Effective hole mass, band gap and effective electron mass of crystals that contain selenium

We report the effective hole mass, band gap and effective electron mass of 13 crystals that contain selenium, calculated at the GFN1-xTB level with tblite.

| crystal | hole mass (mₑ) | band gap (eV) | electron mass (mₑ) |
|---|---|---|---|
| W4SeS7 (Cm) | 0.7 | 1.73 | 0.63 |
| W2MoSe2S4 (Cm) | 0.7 | 1.46 | 0.95 |
| WSe2 (P6_3/mmc) | 0.8 | 1.35 | 0.56 |
| W2Mo2Se3S5 (Cm) | 1.0 | 1.37 | 0.87 |
| WMoSe4 (P-3m1) | 0.8 | 0.97 | 1.11 |
| WMo3Se8 (Imm2) | 1.0 | 1.11 | 1.07 |
| W3MoSe8 (Pmm2) | 0.8 | 1.20 | 0.68 |
| W4SeS7 (P3m1) | 0.8 | 1.23 | 0.60 |
| WMoSe6 (P4cc) | 0.8 | 0.36 | 1.24 |
| W2Se3S (P3m1) | 0.8 | 1.40 | 0.61 |
| WMo3Se12 (P4) | 0.7 | 0.31 | 1.32 |
| W3MoSe2S6 (P3m1) | 0.7 | 0.70 | 0.87 |
| W4Se7S (P3m1) | 0.9 | 1.13 | 0.70 |

WMo3Se12 shows the largest effective electron mass in the table, at 1.32 mₑ, while WSe2 shows the smallest, at 0.56 mₑ. Crystals with a larger effective electron mass tend to have a smaller band gap.

For W2MoSe2S4 and W3MoSe8 the pattern is reversed: W2MoSe2S4 leads in effective electron mass (0.95 mₑ against 0.68 mₑ), yet its band gap is larger (1.46 eV against 1.20 eV). Likewise, W4SeS7 (Cm) combines a larger effective electron mass than WSe2 (0.63 mₑ compared with 0.56 mₑ) with a band gap that is larger (1.73 eV compared with 1.35 eV). The 8 crystals that contain molybdenum have a mean effective electron mass of 1.01 mₑ, compared with 0.62 mₑ for the rest.